Crystals of four elements: shear modulus and longitudinal speed of sound

For 11 crystals of four elements, the table gives the shear modulus and longitudinal speed of sound as calculated with PET-OMat-S using UPET.

| crystal | shear modulus (GPa) | longitudinal speed of sound (km/s) |
|---|---|---|
| ZrHfTi2N4 (P4/mmm) | 137.90 | 7.420 |
| Co4Ru2WMo (Amm2) | 131.72 | 5.998 |
| AlGa2B3N6 (Cm) | 128.81 | 9.424 |
| TaCoRhRu (Pmmm) | 125.48 | 5.577 |
| Sc2AlGa3N6 (P2/m) | 109.21 | 7.797 |
| YAlIn2N4 (Cmmm) | 83.98 | 6.451 |
| Al2In3BN6 (P31m) | 79.10 | 6.913 |
| Co4Mo4SiGe3 (P-43m) | 61.37 | 5.632 |
| TiFe2PbO6 (R3) | 53.41 | 5.792 |
| ZrTiSiGe (Pmmm) | 28.93 | 5.113 |
| LiY2MgNi (Cmmm) | 16.73 | 3.942 |

Crystals with a higher shear modulus tend to have a higher longitudinal speed of sound, though not in every case. Co4Ru2WMo has a higher shear modulus than Sc2AlGa3N6 (131.72 GPa against 109.21 GPa). Its longitudinal speed of sound, at 5.998 km/s, is nevertheless lower than the 7.797 km/s of Sc2AlGa3N6. The 5 crystals that contain nitrogen have a mean longitudinal speed of sound of 7.601 km/s. The others average 5.342 km/s. At 9.424 km/s, the longitudinal speed of sound of AlGa2B3N6 is the highest in the table. That of LiY2MgNi, at 3.942 km/s, is the lowest.